For 11 crystals that contain oxygen, we calculated the band gaps with PBE0@PBE, using GPAW 26.7.0, and gathered the results in the table. The crystal structures were relaxed beforehand with PBEsol, a different method from the one used for these values. Mean atomic masses need no calculations of this kind, since the formula fixes them.

| crystal | mean atomic mass (u) | band gap (eV) |
|---|---|---|
| HfSi2GeO8 (P-1) | 36 | 5.47 |
| CaZn3O4 (Pm-3m) | 38 | 3.11 |
| SrLi2TaNbO7 (I4mm) | 41 | 4.25 |
| GeSn3O8 (C2/m) | 46 | 3.42 |
| Sr2ZrSnO6 (I4/m) | 48 | 6.78 |
| BaSrZr2O6 (Amm2) | 50 | 5.87 |
| La2TaAsO8 (Cm) | 55 | 4.73 |
| Hf3SiO8 (Cmmm) | 58 | 5.38 |
| WSb2O6 (Aea2) | 58 | 2.85 |
| Cs3TaO8 (I-42m) | 59 | 6.35 |
| HfWO5 (I4mm) | 63 | 3.95 |

Of all the crystals here, Sr2ZrSnO6 has the largest band gap (6.78 eV) and WSb2O6 the smallest (2.85 eV). There is no clear trend linking band gap and mean atomic mass among these crystals. Although the band gap of HfSi2GeO8 (5.47 eV) is close to that of Hf3SiO8 (5.38 eV), the two differ clearly in mean atomic mass: 36 u for HfSi2GeO8, 58 u for Hf3SiO8.